A look at crystals that contain nickel through their degree of spin polarisation near the Fermi level and maximum atomic spin moment

What follows is a table of 14 crystals that contain nickel. For each, the degree of spin polarisation near the Fermi level and maximum atomic spin moment come from calculations with revPBE, carried out in GPAW. Before these calculations, each structure was relaxed with another method, PBEsol.

| crystal | structure | degree of spin polarisation (%) | max. spin moment of an atom (μB) |
|---|---|---|---|
| CoNiW2 | P4/mmm | 1.1 | 0.60 |
| MnNi3 | Cu3Au type | 10.5 | 3.02 |
| NiIrRuGe | P4mm | 16.3 | 0.76 |
| Co2NiCu2Ru3 | C222 | 19.1 | 1.14 |
| MnFeNi3Pt3 | Pmm2 | 24.6 | 3.47 |
| MnFeNi3Pd3 | Pmm2 | 38.8 | 3.55 |
| FeCoNiPt | Pmmm | 43.0 | 2.86 |
| Fe3NiPt | P4mm | 43.8 | 2.84 |
| Fe2Co3Ni3 | P-4m2 | 51.5 | 2.71 |
| Co2NiPt3 | Cmmm | 57.3 | 1.89 |
| Fe3CoNiPt | P4mm | 63.0 | 2.77 |
| Fe3Co2Ni | Cmmm | 70.0 | 2.70 |
| NiPd | P-3m1 | 74.7 | 0.84 |
| Ni3Pd | P-6m2 | 80.9 | 0.76 |

No crystal here exceeds MnFeNi3Pd3 in maximum atomic spin moment, which reaches 3.55 μB, and none falls below CoNiW2, at 0.60 μB. Knowing the maximum atomic spin moment of a crystal here tells us little about its degree of spin polarisation near the Fermi level. The 7 crystals that contain iron have a mean maximum atomic spin moment of 2.99 μB, while the rest average 1.29 μB.